The table lists the surface energy, density of states near the Fermi level, mean nearest-neighbour distance and work function of 10 films with (11-20) faces, calculated with PBEsol in VASP 6.6.1.

| crystal | crystal structure | film | surface energy (J/m²) | DOS within 0.2 eV of the Fermi level (states/eV per atom) | mean nearest-neighbour distance (Å) | work function (eV) |
|---|---|---|---|---|---|---|
| Lu(11-20) | hcp | 6.9 Å | 1.2 | 1.7 | 3.253 | 3.073 |
| In2TeSe(11-20) | R-3m | 8.5 Å | 0.3 | 0.3 | 2.849 | 4.251 |
| AlAg(11-20) | R-3m | 8.7 Å | 1.1 | 0.4 | 2.718 | 4.447 |
| ZnNiSn2(11-20) | P-3m1 | 8.3 Å | 1.0 | 0.5 | 2.531 | 4.531 |
| CoCuPt(11-20) | P3m1 | 6.6 Å | 2.2 | 1.1 | 2.433 | 4.842 |
| TaNbC2(11-20) | P-6m2 | 7.6 Å | 2.7 | 0.4 | 2.131 | 3.883 |
| TaWN2(11-20) | P-6m2 | 5.8 Å | 2.5 | 0.5 | 2.082 | 4.528 |
| ZnSnN2(11-20) | P-6m2 | 3.6 Å | 1.1 | 0.2 | 2.019 | 4.533 |
| ZnCuO2(11-20) | P3m1 | 8.0 Å | 0.9 | 0.7 | 1.892 | 5.662 |
| CoNiO2(11-20) | R-3m | 8.3 Å | 1.5 | 0.7 | 1.805 | 4.579 |

In this set, CoNiO2(11-20) has the smallest mean nearest-neighbour distance, 1.805 Å, and Lu(11-20) the largest, 3.253 Å. As a tendency, the work function is smaller for the crystals with a larger mean nearest-neighbour distance. AlAg(11-20) and TaNbC2(11-20) run against this tendency. The mean nearest-neighbour distance is 2.718 Å for AlAg(11-20) and 2.131 Å for TaNbC2(11-20), but the work function of AlAg(11-20), 4.447 eV, is larger than that of TaNbC2(11-20), 3.883 eV.